Point defects in crystals that contain nitrogen: calculated gap between filled and empty levels and maximum atomic spin moment

The gap between filled and empty levels and maximum atomic spin moment given below for 7 point defects in crystals that contain nitrogen were obtained from LDA calculations performed with SIESTA 5.4.2. The crystal structures had previously been relaxed with HSE06.

```
crystal,crystal structure,defect,gap between filled and empty levels (eV),max. spin moment of an atom (μB)
Si3N4,P31c,"far pair of Re dopants, cell of 28 atoms",0.000,0.70
SiN2,Pa-3,"Co-doped, cell of 48 atoms",0.136,0.64
TaNO,C2/m,"Ge-doped, cell of 36 atoms",0.286,0.55
Si2N2O,Cmc2_1,"Ir-doped, cell of 60 atoms",0.415,0.52
CuPN2,I-42d,"Pd-doped, cell of 64 atoms",0.302,0.52
ZnCN2,I-42d,"Ge-doped, cell of 32 atoms",0.248,0.46
Y2C3N6,C2/m,"Se-doped, cell of 33 atoms",0.355,0.35
```

There is a general tendency for the gap between filled and empty levels to decrease as the maximum atomic spin moment increases. The trend does not hold for Ir-doped Si2N2O and Ge-doped ZnCN2. The maximum atomic spin moment is larger for Ir-doped Si2N2O (0.52 μB) than for Ge-doped ZnCN2 (0.46 μB), but the gap between filled and empty levels of Ir-doped Si2N2O, 0.415 eV, is larger than the 0.248 eV of Ge-doped ZnCN2. The values of gap between filled and empty levels span the interval between 0.000 eV, for Si3N4 (far pair of Re dopants), and 0.415 eV, for Ir-doped Si2N2O.